Results for films with (110) faces: minimum direct gap, electron affinity and ionisation energy

Listed below are 7 films with (110) faces with their minimum direct gap, electron affinity and ionisation energy. All values were calculated with PBE, using PySCF. The structures used here were relaxed in advance at the r2SCAN level.

```
crystal       crystal structure                    film  minimum direct gap (eV)  electron affinity (eV)  ionisation energy (eV)
Al2SbP(110)                   –   9 Å, P at the surface                      0.8                     4.5                    5.25
SnTe(110)             rock salt                   4.5 Å                      0.9                     3.8                    4.68
Al2SbAs(110)                  –  9 Å, As at the surface                      1.0                     4.1                    5.06
SrTe(110)             rock salt                  11.9 Å                      1.2                     2.3                    3.50
AlSb(110)                     –  9 Å, Sb at the surface                      1.4                     4.1                    4.90
ZnSe(110)           zinc blende                  11.9 Å                      1.8                     3.8                    5.56
Cs2IBr(110)              P4/mmm                   6.2 Å                      3.7                     1.4                    5.11
```

A larger minimum direct gap tends to go with a smaller electron affinity, though not in every case. Not every pair follows the tendency. AlSb(110) has a larger minimum direct gap than SnTe(110) (1.4 eV and 0.9 eV), but its electron affinity is larger (4.1 eV and 3.8 eV).